# Table of formation energy and mean nearest-neighbour distance for crystals that contain titanium

The table below lists the formation energy and mean nearest-neighbour distance of 7 crystals that contain titanium, all calculated with PBEsol in Quantum ESPRESSO 7.5. Whether all of these crystals can be made is not something these calculations show. Some of them have only ever been modelled.

```
crystal	formation energy (eV/atom)	mean nearest-neighbour distance (Å)
TiNb (Pmm2)	0.1228	2.70
TiSi2 (fluorite)	0.0890	2.54
Zr2Ti2CN3 (R-3m)	-1.6858	2.19
Sc6TiAlN8 (Fm-3m)	-1.9400	2.19
TiNb3O8 (P2/m)	-2.7405	1.99
Sr2TiSnO6 (Fm-3m)	-2.7821	2.12
BaSrZrTiO6 (Pmm2)	-3.3053	2.10
```

The mean nearest-neighbour distance ranges from 1.99 Å for TiNb3O8 up to 2.70 Å for TiNb. There is a general tendency here: where the formation energy is higher, the mean nearest-neighbour distance is usually larger as well. Comparing TiNb3O8 and Sr2TiSnO6 shows an exception. The formation energy is higher for TiNb3O8 (−2.7405 eV/atom) than for Sr2TiSnO6 (−2.7821 eV/atom). The mean nearest-neighbour distance, however, is smaller for TiNb3O8 (1.99 Å) than for Sr2TiSnO6 (2.12 Å).